Using VASP 6.6.1 at the PBEsol level, we computed the maximum zone-centre phonon frequency without LO shift, mean nearest-neighbour distance and minimum optical phonon frequency of 11 crystals of space group Pmm2 that contain phosphorus. The table collects these results.

| crystal | max. phonon at Γ, no LO shift (cm⁻¹) | mean nearest-neighbour distance (Å) | min. optical phonon at Γ (cm⁻¹) |
|---|---|---|---|
| Ag3P | 182 | 2.78 | 17 |
| In4SbAsP2 | 303 | 2.61 | 42 |
| GaTlAsP | 311 | 2.47 | 48 |
| GaBiAsP | 312 | 2.50 | 41 |
| GaIn3SbP3 | 330 | 2.50 | 42 |
| Ga4SbAsP2 | 336 | 2.42 | 58 |
| Nb2AsP | 382 | 2.55 | 82 |
| Al4SbAsP2 | 399 | 2.43 | 67 |
| AlGaIn2P4 | 412 | 2.42 | 65 |
| Al2InAuP4 | 424 | 2.39 | 53 |
| B4SbAsP2 | 733 | 2.02 | 134 |

No crystal in the table exceeds B4SbAsP2 in maximum zone-centre phonon frequency without LO shift (733 cm⁻¹), and none falls below Ag3P (182 cm⁻¹). In most cases, the crystal with the larger mean nearest-neighbour distance has the lower maximum zone-centre phonon frequency without LO shift. A counterexample is found in Nb2AsP and GaTlAsP: 2.55 Å against 2.47 Å in mean nearest-neighbour distance, so Nb2AsP has the larger mean nearest-neighbour distance, but 382 cm⁻¹ against 311 cm⁻¹ in maximum zone-centre phonon frequency without LO shift, so its maximum zone-centre phonon frequency without LO shift is higher. Consider B4SbAsP2 733 cm⁻¹, Al4SbAsP2 399 cm⁻¹, Ga4SbAsP2 336 cm⁻¹, In4SbAsP2 303 cm⁻¹. Only one element changes, down a group, and the maximum zone-centre phonon frequency without LO shift goes down at every step.